**Table of density of states near the Fermi level, change in volume per atom and distance to the site's neighbours for point defects in crystals that contain tin**

Below are 14 point defects in crystals that contain tin with their density of states near the Fermi level, change in volume per atom and distance to the site's neighbours. All values are calculated, with PBEsol in VASP.

| crystal | crystal structure | defect | DOS within 0.4 eV of the Fermi level (states/eV per atom) | change in volume (%) | mean distance to neighbours (Å) |
|---|---|---|---|---|---|
| Si3Ge2Sn | P3m1 | Al-doped, cell of 24 atoms | 0.106 | 0.73 | 2.4952 |
| SiGeSn2 | P3m1 | 12.5% Ga | 0.159 | 0.28 | 2.5423 |
| RuSn2 | I4/mcm | Ir-doped, cell of 24 atoms | 0.622 | 0.20 | 2.8040 |
| Si2Ge7Sn | R3m | 25% Ga | 0.121 | 0.34 | 2.4559 |
| Ge3Sn | P3m1 | As-doped, cell of 36 atoms | 0.158 | 0.28 | 2.6197 |
| SiGe2Sn | R3m | 25% C | 0.117 | -13.42 | 2.2297 |
| Cu2AuSn3 | P6_3/mmc | Sb-doped, cell of 36 atoms | 0.326 | 0.28 | 2.7638 |
| CdSnB4 | Pmmm | Li-doped, cell of 24 atoms | 0.253 | -3.25 | 2.6350 |
| ScSn3 | P6_3/mmc | 16.7% Lu | 0.565 | 0.71 | 3.2640 |
| LaAuSn | P6_3mc | 16.7% Li, +1.2% biaxial strain in the (0001) plane | 0.236 | -0.04 | 3.0458 |
| Si2GeSnC2 | I-4m2 | P-doped, cell of 30 atoms | 0.137 | -3.29 | 1.8530 |
| Cu5AuSn6 | P-3m1 | 5.56% Sb | 0.324 | 0.08 | 2.7503 |
| PtSn2 | fluorite | Pb-doped, cell of 24 atoms | 0.366 | 0.68 | 2.8808 |
| Nb3Sn | Pm-3n | In-doped, cell of 32 atoms | 1.182 | 0.03 | 2.9484 |

I find that a higher density of states near the Fermi level usually goes with a larger distance to the site's neighbours here. One deviation concerns Ir-doped RuSn2 and LaAuSn with 16.7% Li: with 0.622 states/eV per atom against 0.236 states/eV per atom, Ir-doped RuSn2 has the higher density of states near the Fermi level, yet its distance to the site's neighbours, 2.8040 Å, is smaller than the 3.0458 Å of LaAuSn with 16.7% Li. The 6 crystals that contain germanium have a mean density of states near the Fermi level of 0.133 states/eV per atom, the others one of 0.484 states/eV per atom.